**Table of volume per atom and density for crystals of space group Pm-3m**

For 9 crystals of space group Pm-3m, the volume per atom and density below were calculated with PBE+D3(BJ) in VASP 6.6.1.

```json
[
  {"crystal": "B", "volume per atom (Å³)": 6.6, "density (g/cm³)": 2.7},
  {"crystal": "Pd3PbC", "volume per atom (Å³)": 15.2, "density (g/cm³)": 11.8},
  {"crystal": "Li3BrO", "volume per atom (Å³)": 11.8, "density (g/cm³)": 3.3},
  {"crystal": "K", "volume per atom (Å³)": 72.8, "density (g/cm³)": 0.9},
  {"crystal": "Sb", "volume per atom (Å³)": 28.7, "density (g/cm³)": 7.0},
  {"crystal": "Hf", "volume per atom (Å³)": 23.8, "density (g/cm³)": 12.4},
  {"crystal": "CdSe4", "volume per atom (Å³)": 26.6, "density (g/cm³)": 5.3},
  {"crystal": "P", "volume per atom (Å³)": 13.9, "density (g/cm³)": 3.7},
  {"crystal": "Mo", "volume per atom (Å³)": 16.8, "density (g/cm³)": 9.5}
]
```

- Across these entries, volume per atom and density vary without a clear connection.
- For mass in u and volume per atom in Å³, density in g/cm³ is 1.6605 times the mean atomic mass divided by the volume per atom.
- The volume per atom ranges from 6.6 Å³ for B to 72.8 Å³ for K.